**Computed values of distance to the site's neighbours and change in volume per atom for copper-doped crystals**

Calculations with PBEsol in Quantum ESPRESSO 7.5 were carried out for 12 copper-doped crystals. The table gives the resulting distance to the site's neighbours and change in volume per atom.

```
crystal	crystal structure	defect	mean distance to neighbours (Å)	change in volume (%)
Pd	fcc	Cu-doped, cell of 27 atoms	2.709	-0.72
NiPtF4	Cmmm	Cu-doped, cell of 24 atoms	2.062	0.24
Cs2PtF6	Fm-3m	Cu-doped, cell of 36 atoms	1.874	-0.91
Zn4Cd2SeS5	P3m1	Cu-doped, cell of 36 atoms	2.311	-2.15
Mg3ZnO4	Pm-3m	Cu-doped, cell of 32 atoms	2.122	-0.31
AlAgS2	I-42d	Cu-doped, cell of 32 atoms	2.333	-1.70
YZn	CsCl type	Cu-doped, cell of 32 atoms	3.006	-0.13
ZnCdAsI	R3m	Cu-doped, cell of 28 atoms	2.306	-1.37
Cd3HgS4	P-43m	Cu-doped, cell of 32 atoms	2.274	-2.47
LiMnPO4	I-4	Cu-doped, cell of 35 atoms	2.026	-1.71
Cr2HgS4	spinel	Cu-doped, cell of 28 atoms	2.293	-3.45
LiPd7	Fm-3m	Cu-doped, cell of 32 atoms	2.715	-0.02
```

No clear relation between the change in volume per atom and the distance to the site's neighbours is apparent in this table. Taking the 4 crystals that contain sulfur as a group gives a mean change in volume per atom of -2.44 %, compared with -0.62 % for the rest of the table. Of the crystals in the table, Cu-doped NiPtF4 has the largest change in volume per atom (0.24 %) and Cu-doped Cr2HgS4 the smallest (-3.45 %).